Calculated density and mean nearest-neighbour distance of crystals that contain tin

This table holds calculated density and mean nearest-neighbour distance for 9 crystals that contain tin. The method is PET-OMat-S+D3(BJ), and the program is UPET. The mean atomic mass is derived from the formula alone.

\begin{tabular}{lrrr}
\hline
crystal & density (g/cm³) & mean nearest-neighbour distance (Å) & mean atomic mass (u) \\
\hline
SnSe2 (rutile) & 5.5 & 2.68 & 92.22 \\
SnP2S6 (R3) & 3.1 & 2.09 & 41.45 \\
ZnSnP2 (I-42d) & 4.6 & 2.40 & 61.51 \\
MgSn2O3 (C2/m) & 5.0 & 2.07 & 51.62 \\
CdSnTe2 (R3m) & 5.8 & 2.84 & 121.58 \\
SnSeS (Pmn2\_1) & 5.2 & 2.63 & 76.58 \\
Sn4TeS7 (P3m1) & 4.8 & 2.61 & 68.91 \\
Sn2Se3S (P-3m1) & 5.6 & 2.69 & 84.40 \\
HfSiGe2Sn4O16 (Fmmm) & 6.7 & 1.94 & 45.11 \\
\hline
\end{tabular}

As mean atomic mass rises, mean nearest-neighbour distance mostly rises too. Compare SnSe2 with Sn2Se3S. With 92.22 u, SnSe2 has the higher mean atomic mass (against 84.40 u), yet its mean nearest-neighbour distance of 2.68 Å is smaller than the 2.69 Å of Sn2Se3S.